For 15 aluminium-doped crystals, the distance to the site's neighbours, change in volume per atom and maximum gap near the Fermi level were calculated with r2SCAN in VASP. The values are collected in the following table.

```
crystal    crystal structure                      defect  mean distance to neighbours (Å)  change in volume (%)  max. gap near the Fermi level (eV)
ZnCdHgTe3               P3m1  Al-doped, cell of 24 atoms                             2.66                  −0.3                                0.49
Mg2Ge           antifluorite  Al-doped, cell of 48 atoms                             2.66                  −0.7                                0.42
Ga3InAs4                Amm2  Al-doped, cell of 32 atoms                             2.47                   0.0                                0.47
SiGe3                   P3m1  Al-doped, cell of 36 atoms                             2.45                   0.4                                0.27
Si4Ge                     Cm  Al-doped, cell of 30 atoms                             2.44                   0.8                                0.77
Cd2HgSeS2               P3m1  Al-doped, cell of 24 atoms                             2.38                  −0.9                                0.82
ZnCd2SeS2               Imm2  Al-doped, cell of 30 atoms                             2.35                   1.3                                1.59
Cu2ZnSnS4              I-42m  Al-doped, cell of 32 atoms                             2.28                  −1.8                                0.58
GeC                      R3m  Al-doped, cell of 30 atoms                             2.00                   0.2                                2.21
Mg3ZnO4                Pm-3m  Al-doped, cell of 32 atoms                             1.94                   0.8                                2.70
Ge3Sn3N8                  C2  Al-doped, cell of 28 atoms                             1.87                   0.3                                0.85
Mg3CdO4                P-4m2  Al-doped, cell of 32 atoms                             1.80                  −0.4                                2.05
MgZn2O3                   R3  Al-doped, cell of 24 atoms                             1.80                   0.1                                1.90
BN               zinc blende  Al-doped, cell of 54 atoms                             1.75                   2.7                                4.81
SiO2                    C2/c  Al-doped, cell of 24 atoms                             1.73                   3.3                                6.14
```

A crystal with a larger distance to the site's neighbours usually has a smaller maximum gap near the Fermi level, with some exceptions. The trend does not hold for Al-doped ZnCdHgTe3 and Al-doped SiGe3. Although the distance to the site's neighbours of Al-doped ZnCdHgTe3 is larger, at 2.66 Å compared with 2.45 Å, its maximum gap near the Fermi level is larger: 0.49 eV against 0.27 eV. The maximum gap near the Fermi level ranges from 0.27 eV for Al-doped SiGe3 to 6.14 eV for Al-doped SiO2. The mean maximum gap near the Fermi level is 3.20 eV among the 4 crystals that contain oxygen and 1.21 eV among the others.